**Computed band gaps of crystals that contain cadmium**

The following table covers 9 crystals that contain cadmium and gives their band gaps as calculated with B1WC in VASP 6.6.1. A prior r2SCAN relaxation fixes the structures used here. Unlike the other columns, the mean atomic mass follows from the formula rather than from the calculations.

| crystal | structure | band gap (eV) | mean atomic mass (u) |
|---|---|---|---|
| Mg4ZnCdO6 | P-3m1 | 3.671 | 31 |
| Mg2ZnCdS4 | P3m1 | 2.987 | 44 |
| Mg2ZnCdO4 | P3m1 | 2.269 | 36 |
| Mg2ZnCdSe4 | P3m1 | 2.243 | 68 |
| Mg2ZnCdTe4 | P3m1 | 2.003 | 92 |
| CdSe | wurtzite | 1.455 | 96 |
| Cd2TeSe | P-4m2 | 1.249 | 108 |
| CdCu2GeTe4 | I-4 | 0.541 | 103 |
| CdCu2SnSe4 | I-42m | 0.520 | 84 |

At 3.671 eV, the band gap of Mg4ZnCdO6 is the largest in the set. CdCu2SnSe4 has the smallest, 0.520 eV. Crystals with a higher mean atomic mass mostly have a smaller band gap.

One exception is CdSe compared with CdCu2SnSe4. Its mean atomic mass is higher (96 u against 84 u), while its band gap is larger (1.455 eV against 0.520 eV). Splitting the table, the 5 crystals that contain zinc give a mean band gap of 2.635 eV, the remaining ones 0.941 eV. Within one group the band gap changes direction along the series Mg2ZnCdO4 2.269 eV, Mg2ZnCdS4 2.987 eV, Mg2ZnCdSe4 2.243 eV, Mg2ZnCdTe4 2.003 eV.

Calculations like these leave open whether every listed crystal can be made, and some exist only on paper.